# Crystals that contain actinium: mean nearest-neighbour distance, static permittivity and birefringence

A table of 8 crystals that contain actinium is given below, with the mean nearest-neighbour distance, static permittivity and birefringence of each. These quantities were computed with r2SCAN, and the unnamed code was used for the calculations.

```
crystal,mean nearest-neighbour distance (Å),static relative permittivity,"birefringence, extraordinary less ordinary index"
AcI3 (P6_3/m),3.43,9.1,0.084
AcBr3 (P6_3/m),3.21,8.4,0.072
AcCl3 (P6_3/m),3.04,7.9,0.065
AcBrO (P4/nmm),2.79,13.1,-0.039
Ac4Br3ClO4 (I4mm),2.78,13.3,-0.038
Ac2BrClO2 (P4mm),2.77,13.3,-0.038
Ac4BrCl3O4 (I4mm),2.76,13.4,-0.036
AcClO (P4/nmm),2.73,13.2,-0.036
```

The smallest mean nearest-neighbour distance in this set, 2.73 Å, belongs to AcClO, and the largest mean nearest-neighbour distance, 3.43 Å, belongs to AcI3. It can be seen that static permittivity and mean nearest-neighbour distance mostly run in opposite directions: the crystals with a higher static permittivity usually have a smaller mean nearest-neighbour distance.

Not all crystals follow the trend, as AcI3 and AcCl3 show. The static permittivity is higher for AcI3 (9.1 versus 7.9), but the mean nearest-neighbour distance of AcI3, 3.43 Å, is larger than that of AcCl3, 3.04 Å. A single element is replaced by the next one down its group in the series AcCl3 3.04 Å, AcBr3 3.21 Å, AcI3 3.43 Å. At each step, the mean nearest-neighbour distance rises.